We use GPAW 26.7.0 to calculate, with PBEsol+D3(BJ), the ionisation energy and band gap of 7 films that contain selenium. The table collects the results. The structures come from an earlier relaxation with PBE.

| crystal | crystal structure | film | ionisation energy (eV) | band gap (eV) |
|---|---|---|---|---|
| Zn2SeS(11-20) | P3m1 | 5.9 Å | 6.1 | 2.351 |
| ZnSe(110) | zinc blende | 18.3 Å | 5.7 | 1.429 |
| InCuSe2(110) | I-42d | 4.2 Å | 5.3 | 1.165 |
| SnSe2(001) | Fd-3m | 5.5 Å | 5.3 | 0.538 |
| BiSeCl(010) | Pnma | 8.3 Å | 5.6 | 1.971 |
| Te5Se(100) | P2 | 5.8 Å | 5.2 | 0.530 |
| Cd3TeSeS(11-20) | P3m1 | 8.8 Å | 5.6 | 1.289 |

- The band gap and the ionisation energy mostly go up together in this table.
- BiSeCl(010) and ZnSe(110) break the tendency. The band gap is larger for BiSeCl(010) (1.971 eV, against 1.429 eV), while the ionisation energy is lower for BiSeCl(010) (5.6 eV, against 5.7 eV).
- Of all entries, Zn2SeS(11-20) shows the largest band gap (2.351 eV), while Te5Se(100) shows the smallest band gap (0.530 eV).